Point defects in crystals that contain magnesium and their calculated maximum shift of a host atom and gap between filled and empty levels

For 12 point defects in crystals that contain magnesium, the maximum shift of a host atom and gap between filled and empty levels were calculated with rev-vdW-DF2, using VASP 6.6.1, and the results are collected in the table.

```
crystal    crystal structure                                                     defect  max. shift of a host atom (Å)  gap between filled and empty levels (eV)
MgCl2              CdI2 type                          Cu interstitial, cell of 28 atoms                            0.1                                      0.00
MgSn3O4                 Pmm2                 Sn vacancy (site 1 of 2), cell of 31 atoms                            0.2                                      0.00
MgSnO2                    Pm                  O vacancy (site 5 of 6), cell of 23 atoms                            0.5                                      0.00
Mg3H4O5                P-3m1                  H vacancy (site 1 of 2), cell of 47 atoms                            0.4                                      0.00
MgPbO2                  P4mm                 Pb vacancy (site 1 of 3), cell of 23 atoms                            0.9                                      0.00
MgSnTeS                  R3m                         S-on-Te antisite, cell of 28 atoms                            0.2                                      0.33
MgIn2Se4                R-3m                 Se vacancy (3-fold site), cell of 27 atoms                            1.0                                      0.37
Mg2CdSnO4                 Pm  O vacancy (next to 1 Cd, 1 Mg and 2 Sn), cell of 31 atoms                            0.5                                      0.50
Mg3ICl5                 P31m                          Cl interstitial, cell of 28 atoms                            0.7                                      0.51
MgPb3O4                 P4mm                  O vacancy (4-fold site), cell of 31 atoms                            0.1                                      0.53
MgO                rock salt                                O vacancy, cell of 31 atoms                            0.0                                      3.19
Mg2H2O3                P-3m1                           O interstitial, cell of 29 atoms                            1.0                                      4.11
```

Between the maximum shift of a host atom and the gap between filled and empty levels, no consistent trend can be seen here.